We start from a table of 8 films that contain oxygen. The columns give the ionisation energy, band gap and electron affinity, which were obtained from SCAN+rVV10 calculations run in VASP. The structures used here were relaxed beforehand with HSE06.

| crystal | crystal structure | film | ionisation energy (eV) | band gap (eV) | electron affinity (eV) |
|---|---|---|---|---|---|
| Bi2SeO6(110) | Ccce | 5.3 Å | 6.68 | 3.38 | 3.29 |
| CaSnO3(11-20) | R-3 | 11.0 Å | 6.56 | 2.85 | 3.71 |
| Ca2PtO4(100) | Pbam | 14.3 Å | 4.43 | 0.65 | 3.79 |
| TaGaO4(001) | P2/c | 12.4 Å | 7.23 | 3.44 | 3.79 |
| Sr2ScBiO6(11-20) | R-3 | 11.6 Å | 6.23 | 1.78 | 4.45 |
| LaBiO4(001) | C2/c | 10.3 Å | 5.99 | 1.22 | 4.77 |
| GeO2(101) | P4_12_12 | 12.3 Å | 8.81 | 3.72 | 5.10 |
| ZnGeO3(001) | Pnma | 10.0 Å | 7.35 | 1.89 | 5.46 |

Now compare ionisation energy with band gap. On the whole, the crystals with a higher ionisation energy are also the ones whose band gap is larger. A departure from this is found for ZnGeO3(001) and Bi2SeO6(110). Although the ionisation energy of ZnGeO3(001) is higher (7.35 eV versus 6.68 eV), its band gap is smaller (1.89 eV versus 3.38 eV). The largest band gap in the table belongs to GeO2(101) (3.72 eV). The smallest belongs to Ca2PtO4(100) (0.65 eV).